In this exercise we work with 10 crystals of space group P-4m2 that contain nitrogen, whose lattice parameter a and band gap were computed at the PBE level in the unnamed code.

```
crystal     a (Å)  band gap (eV)
In2PN       3.896           0.00
Al2Ga3InN6  3.236           1.38
GaAlN2      3.168           2.65
YGaN2       3.500           0.40
V3Ga2Ni3N2  3.844           0.00
V3Ga2Co3N2  3.838           0.00
GaInN2      3.377           0.19
V3Zn3Ga2N2  3.769           0.00
V3Ga2Fe3N2  3.858           0.00
Ga4P3N      3.741           0.51
```

- Lattice parameter a and band gap tend to move in opposite directions here, a larger lattice parameter a mostly coming with a smaller band gap.
- Ga4P3N runs against this trend. Its lattice parameter a is larger than that of GaInN2 (3.741 Å against 3.377 Å), yet its band gap is larger (0.51 eV against 0.19 eV).
- Averaged over the 4 crystals that contain vanadium, the lattice parameter a comes to 3.827 Å, compared with 3.486 Å for the rest.

Compared with measurement, band gaps from PBE are usually too small.